## Table of computed band gap, density and volume per atom for crystals of space group R3

For 11 crystals of space group R3, the table reports the band gap, density and volume per atom. All entries come from AM05 calculations that we run in VASP.

| crystal | band gap (eV) | density (g/cm³) | volume per atom (Å³) |
|---|---|---|---|
| NaLiNb2O6 | 3.16 | 4.52 | 11.451 |
| Sc2AlInO6 | 3.83 | 4.91 | 11.093 |
| Ru4GeSn3 | 0.00 | 10.74 | 16.105 |
| SrSiAs | 0.00 | 4.17 | 25.285 |
| AlGa2InO6 | 2.68 | 6.16 | 10.162 |
| HfZn2GeO6 | 2.82 | 7.44 | 10.664 |
| SrSiP | 0.00 | 3.55 | 22.862 |
| Li2TaNbO6 | 3.40 | 5.95 | 10.710 |
| SrSiSb | 0.00 | 4.49 | 29.305 |
| Li2VBiO6 | 1.24 | 5.48 | 11.203 |
| NaNb2CuO6 | 0.93 | 5.38 | 11.379 |

A larger volume per atom mostly goes with a smaller band gap in this set. One exception is Sc2AlInO6: its volume per atom is larger than that of AlGa2InO6 (11.093 Å³ against 10.162 Å³), yet its band gap is larger (3.83 eV against 2.68 eV). Averaged over the 7 crystals that contain oxygen, the band gap is 2.58 eV. The other crystals give a mean of 0.00 eV. With almost equal volume per atom, 11.093 Å³ for Sc2AlInO6 and 11.203 Å³ for Li2VBiO6, the two crystals still differ clearly in band gap: 3.83 eV against 1.24 eV.

With AM05, band gaps typically come out smaller than in experiment.